This table holds surface energy and mean nearest-neighbour distance of 19 films that contain rhodium. Each value is a MACE-MPA-0 result from MACE.

```json
[
  {"crystal": "RhO2(110)", "crystal structure": "rutile", "film": "12.7 Å", "surface energy (J/m²)": 0.83, "mean nearest-neighbour distance (Å)": 1.9660},
  {"crystal": "RhPb(10-10)", "crystal structure": "P6/mmm", "film": "6.5 Å", "surface energy (J/m²)": 0.85, "mean nearest-neighbour distance (Å)": 2.7506},
  {"crystal": "RhSn(001)", "crystal structure": "P2_13", "film": "5.1 Å", "surface energy (J/m²)": 0.90, "mean nearest-neighbour distance (Å)": 2.6622},
  {"crystal": "MnRhP4(110)", "crystal structure": "P2/m", "film": "4.8 Å", "surface energy (J/m²)": 0.90, "mean nearest-neighbour distance (Å)": 2.2095},
  {"crystal": "InRh(110)", "crystal structure": "CsCl type", "film": "13.5 Å", "surface energy (J/m²)": 1.08, "mean nearest-neighbour distance (Å)": 2.7553},
  {"crystal": "YRh(110)", "crystal structure": "CsCl type", "film": "7.2 Å", "surface energy (J/m²)": 1.12, "mean nearest-neighbour distance (Å)": 2.9199},
  {"crystal": "RhIrO4(100)", "crystal structure": "Cmmm", "film": "9.6 Å", "surface energy (J/m²)": 1.28, "mean nearest-neighbour distance (Å)": 1.9651},
  {"crystal": "Al5Cu3Rh2(010)", "crystal structure": "Cm", "film": "4.1 Å", "surface energy (J/m²)": 1.36, "mean nearest-neighbour distance (Å)": 2.4477},
  {"crystal": "NdRh2Si2(100)", "crystal structure": "I4/mmm", "film": "8.1 Å", "surface energy (J/m²)": 1.51, "mean nearest-neighbour distance (Å)": 2.5220},
  {"crystal": "LiRh(11-20)", "crystal structure": "WC type", "film": "6.6 Å", "surface energy (J/m²)": 1.53, "mean nearest-neighbour distance (Å)": 2.5882},
  {"crystal": "Zr2Rh(101)", "crystal structure": "I4/mcm", "film": "6.3 Å", "surface energy (J/m²)": 1.66, "mean nearest-neighbour distance (Å)": 2.7228},
  {"crystal": "Rh3Si2(0001)", "crystal structure": "P-3m1", "film": "10.1 Å", "surface energy (J/m²)": 1.85, "mean nearest-neighbour distance (Å)": 2.4003},
  {"crystal": "CoRh(100)", "crystal structure": "C2/m", "film": "16.6 Å", "surface energy (J/m²)": 2.00, "mean nearest-neighbour distance (Å)": 2.5459},
  {"crystal": "CoPt2Rh(010)", "crystal structure": "C2/m", "film": "6.7 Å", "surface energy (J/m²)": 2.12, "mean nearest-neighbour distance (Å)": 2.5916},
  {"crystal": "Ni2Rh3(100)", "crystal structure": "C2/m", "film": "11.3 Å", "surface energy (J/m²)": 2.13, "mean nearest-neighbour distance (Å)": 2.5565},
  {"crystal": "Al3CoRhRu(010)", "crystal structure": "Amm2", "film": "10.3 Å", "surface energy (J/m²)": 2.21, "mean nearest-neighbour distance (Å)": 2.5234},
  {"crystal": "Rh3W(0001)", "crystal structure": "P6_3/mmc", "film": "6.5 Å", "surface energy (J/m²)": 2.23, "mean nearest-neighbour distance (Å)": 2.6703},
  {"crystal": "Al6Co2RhRu3(100)", "crystal structure": "P2/m", "film": "18.6 Å", "surface energy (J/m²)": 2.36, "mean nearest-neighbour distance (Å)": 2.5264},
  {"crystal": "RhRu(11-20)", "crystal structure": "R-3m", "film": "8.1 Å", "surface energy (J/m²)": 2.67, "mean nearest-neighbour distance (Å)": 2.6263}
]
```

Sorting by mean nearest-neighbour distance does not bring out any clear order in surface energy. With mean nearest-neighbour distance values of 2.6622 Å and 2.6263 Å, RhSn(001) and RhRu(11-20) are almost alike. In surface energy they are not: 0.90 J/m² against 2.67 J/m². Averaged over the 3 crystals that contain ruthenium, the surface energy comes to 2.41 J/m². Over the others it comes to 1.46 J/m².